Using VASP 6.6.1 with r2SCAN, we calculated the minimum optical phonon frequency, band gap and maximum zone-centre phonon frequency without LO shift for 8 crystals that contain tellurium. The table shows what came out.

```
crystal            min. optical phonon at Γ (cm⁻¹)  band gap (eV)  max. phonon at Γ, no LO shift (cm⁻¹)
Cs3TeF (Pm-3m)                                34.5           2.80                                   165
Al2TeSe4 (I4/m)                               91.3           1.71                                   419
MgHgTe2 (R3m)                                 27.9           0.60                                   243
Cd3TeS2 (P3m1)                                28.1           0.33                                   289
Cu2HgSiTe3S (Cm)                              26.3           0.25                                   452
AgInTe2 (P3m1)                                23.9           0.00                                   185
CdSnTe2 (P4/mmm)                              23.2           0.00                                    99
TiPbTeO2 (P4/mmm)                           -440.1           0.00                                   346
```

The minimum optical phonon frequency and the band gap mostly rise together here. The tendency does not hold everywhere. Compare Al2TeSe4 and Cs3TeF: the minimum optical phonon frequency is 91.3 cm⁻¹ for Al2TeSe4 and 34.5 cm⁻¹ for Cs3TeF, while the band gap is 1.71 eV for Al2TeSe4 and 2.80 eV for Cs3TeF, so the band gap of Al2TeSe4 is smaller. When a phonon frequency in this table has a minus sign, it is an imaginary frequency. That is a sign that the structure, as given, is not stable.